Calculated maximum atomic spin moments of crystals of three elements

The table lists the maximum atomic spin moments of 13 crystals of three elements, calculated with r2SCAN in VASP. All structures were first relaxed with PBE+U. The mean atomic mass follows directly from the formula and was not calculated.

| crystal | structure | max. spin moment of an atom (μB) | mean atomic mass (u) |
|---|---|---|---|
| Mn7CdO12 | Im-3 | 3.9 | 34.45 |
| NbVO4 | Pbcn | 1.7 | 34.64 |
| Rb2VO3 | Cmce | 0.8 | 44.98 |
| K3Co2O4 | Cmcm | 1.5 | 33.24 |
| Ga2Ni2O5 | P6_3/mmc | 1.6 | 37.43 |
| Li2Mn9O19 | C2/m | 3.0 | 27.08 |
| MnNi2O3 | Immm | 4.4 | 36.72 |
| Rb3CrF7 | P4/mbm | 2.0 | 40.13 |
| Co6OF11 | Amm2 | 3.0 | 32.14 |
| KV4O8 | Cm | 1.7 | 28.53 |
| MnInO2 | Pna2_1 | 4.4 | 50.44 |
| Cs4VO4 | C2/c | 0.9 | 71.84 |
| Co2S3O8 | C2/c | 2.7 | 26.31 |

Though Ga2Ni2O5 and MnNi2O3 differ little in mean atomic mass (37.43 u against 36.72 u), their maximum atomic spin moments differ clearly (1.6 μB against 4.4 μB). In this table, mean atomic mass and maximum atomic spin moment show no clear relation.